## Crystals with the hcp structure, minimum optical phonon frequency, lattice parameter c, density and maximum zone-centre phonon frequency without LO shift

We calculated minimum optical phonon frequency, lattice parameter c, density and maximum zone-centre phonon frequency without LO shift for 14 crystals with the hcp structure with SevenNet-l3i5, running SevenNet. The values follow.

```
crystal  min. optical phonon at Γ (cm⁻¹)  c (Å)  density (g/cm³)  max. phonon at Γ, no LO shift (cm⁻¹)
Au                                 28.83   4.96            17.99                                   107
Ti                                 89.27   4.62             4.58                                   111
Ta                                 49.93   5.33            15.92                                   115
Ag                                 63.50   4.81             9.92                                   150
Nb                                 62.62   5.38             8.13                                   190
Pd                                 83.56   4.59            11.40                                   191
Os                                118.21   4.34            22.01                                   193
Re                                 79.71   4.50            20.49                                   197
Mg                                109.60   5.17             1.76                                   213
Co                                128.21   4.00             9.05                                   235
Al                                123.54   4.77             2.72                                   257
Li                                 92.16   4.96             0.57                                   269
Cu                                 99.31   4.18             8.95                                   269
Ni                                141.85   4.05             9.01                                   293
```

Of all entries, Ni has the highest maximum zone-centre phonon frequency without LO shift (293 cm⁻¹) and Au the lowest (107 cm⁻¹). A higher maximum zone-centre phonon frequency without LO shift tends to go with a higher minimum optical phonon frequency, though not without exceptions. Nb and Ti go against this tendency. The maximum zone-centre phonon frequency without LO shift of Nb is 190 cm⁻¹ and that of Ti is 111 cm⁻¹, but the minimum optical phonon frequency of Nb, 62.62 cm⁻¹, is lower than that of Ti, 89.27 cm⁻¹. The maximum zone-centre phonon frequency without LO shift hardly separates Nb (190 cm⁻¹) from Os (193 cm⁻¹). Their minimum optical phonon frequencies, 62.62 cm⁻¹ and 118.21 cm⁻¹, are clearly apart.